# Calculated formation energy, effective electron mass and effective hole mass of crystals of space group I-42m

This section reports calculated formation energy, effective electron mass and effective hole mass for 12 crystals of space group I-42m. All values were obtained with HSE06 as implemented in VASP.

```
crystal,formation energy (eV/atom),electron mass (mₑ),hole mass (mₑ)
GaAgHg2Te4,-0.338,0.043,0.15
AgAu2PSe4,-0.050,0.053,0.13
GaAgHg2Se4,-0.445,0.055,0.18
GaAgHg2S4,-0.418,0.123,0.41
Al2CuAgTe4,-0.482,0.149,0.30
GaCd2AgS4,-0.686,0.178,0.59
Mg2GaAuS4,-1.006,0.216,1.91
Zn2AlAgS4,-0.908,0.217,0.70
Mg2AlCuS4,-1.252,0.248,1.40
LiMg2GaS4,-1.340,0.305,0.72
Mg2ScCuS4,-1.430,0.888,1.63
Li3NbO4,-2.524,2.255,1.99
```

At the two ends of the range in formation energy are Li3NbO4, with −2.524 eV/atom, and AgAu2PSe4, with −0.050 eV/atom. In general, the effective electron mass is smaller where the formation energy is higher, with some exceptions.

Not every pair follows the trend, however. AgAu2PSe4 has a higher formation energy than GaAgHg2Te4, with −0.050 eV/atom compared with −0.338 eV/atom, but its effective electron mass of 0.053 mₑ is larger than the 0.043 mₑ of GaAgHg2Te4. Among the crystals in the table, 7 contain silver. Their mean formation energy is −0.475 eV/atom, while that of the rest is −1.510 eV/atom.